Given below are bulk modulus, transverse speed of sound, volume per atom and longitudinal speed of sound of 9 crystals of three elements, as calculated with CHGNet 0.3.0 using the chgnet package.

```
crystal           structure  bulk modulus (GPa)  transverse speed of sound (km/s)  volume per atom (Å³)  longitudinal speed of sound (km/s)
Mg2Cd3Te5             I-4m2                  37                             0.866                35.469                                 2.9
ZnCd3Se4              P-43m                  47                             0.980                28.184                                 3.2
MnCuSb         half-Heusler                  95                             1.244                18.627                                 3.9
AlInP2                P-4m2                  59                             1.499                23.038                                 4.4
VCoO4                  Cmmm                  63                             2.517                 9.718                                 4.6
Hf3WO8                   P1                 175                             2.309                11.870                                 5.0
HfVO4                Pmn2_1                 141                             2.180                13.020                                 5.4
LiNbO3                  R3c                  92                             3.131                11.164                                 5.8
SrSnO3     cubic perovskite                 158                             3.370                13.931                                 6.4
```

Where the volume per atom is larger, the transverse speed of sound is usually lower. Against this trend, the transverse speed of sound of SrSnO3 (3.370 km/s) is higher than that of VCoO4 (2.517 km/s), even though the volume per atom of SrSnO3 (13.931 Å³) is larger than that of VCoO4 (9.718 Å³). The mean volume per atom is 11.941 Å³ for the 5 crystals that contain oxygen and 26.329 Å³ for all others.